We calculate the distance to the site's neighbours and change in volume per atom of 14 phosphorus-doped crystals with PBE, using Quantum ESPRESSO, and collect the results in the table below.

| crystal | crystal structure | defect | mean distance to neighbours (Å) | change in volume (%) |
|---|---|---|---|---|
| Zn4TeSe3 | P-43m | P-doped, cell of 32 atoms | 2.316 | -2.4 |
| SrGaSnH | P3m1 | P-doped, cell of 36 atoms | 2.507 | -1.6 |
| PdSe2 | Pa-3 | P-doped, cell of 24 atoms | 2.421 | -1.3 |
| Si13Ge3 | Cm | P-doped, cell of 32 atoms | 2.369 | -0.7 |
| MgCd3S4 | P-43m | P-doped, cell of 32 atoms | 2.522 | 0.2 |
| NaNO3 | R32 | P-doped, cell of 45 atoms | 1.494 | 1.7 |
| MoN | WC type | P-doped, cell of 36 atoms | 2.335 | 2.7 |
| Ti4C3 | R-3m | P-doped, cell of 28 atoms | 2.441 | 3.1 |
| YN | rock salt | P-doped, cell of 32 atoms | 2.615 | 3.4 |
| Nb2WCN2 | P3m1 | P-doped, cell of 24 atoms | 2.343 | 3.4 |
| TiN | rock salt | P-doped, cell of 32 atoms | 2.303 | 3.9 |
| Li2CN2 | I4/mmm | P-doped, cell of 45 atoms | 1.646 | 4.6 |
| La5YO9 | R3 | P-doped, cell of 30 atoms | 2.745 | 4.6 |
| BaTiO3 | Amm2 | P-doped, cell of 30 atoms | 2.400 | 9.7 |

We find no clear link between change in volume per atom and distance to the site's neighbours in these data.